## Table of surface energy and density of states near the Fermi level for films with (10-10) faces

The table below lists surface energy and density of states near the Fermi level for 9 films with (10-10) faces, calculated with PBE in VASP 6.6.1.

```
crystal	crystal structure	film	surface energy (J/m²)	DOS within 0.2 eV of the Fermi level (states/eV per atom)
NiPt(10-10)	R-3m	5.5 Å	1.9	1.61
CrSb(10-10)	NiAs type	3.5 Å	0.9	0.98
WSiC2(10-10)	P6_3mc	13.4 Å	1.6	0.44
Nb2SiN3(10-10)	P-3m1	7.4 Å	1.2	0.58
Ti2CrN3(10-10)	P-3m1	10.4 Å	2.5	0.44
CaGa2(10-10)	P6_3/mmc	7.8 Å	1.2	0.74
TaSiC2(10-10)	P6_3mc	5.6 Å	1.6	0.40
LiMg2(10-10)	R32	6.3 Å	0.7	0.49
TaN(10-10)	NiAs type	5.1 Å	2.1	0.61
```

Knowing density of states near the Fermi level gives no clear indication of surface energy for these crystals. At the top of the surface energy range is Ti2CrN3(10-10) with 2.5 J/m². At the bottom is LiMg2(10-10) with 0.7 J/m². The 3 crystals that contain nitrogen have a mean surface energy of 1.9 J/m². The others average 1.3 J/m².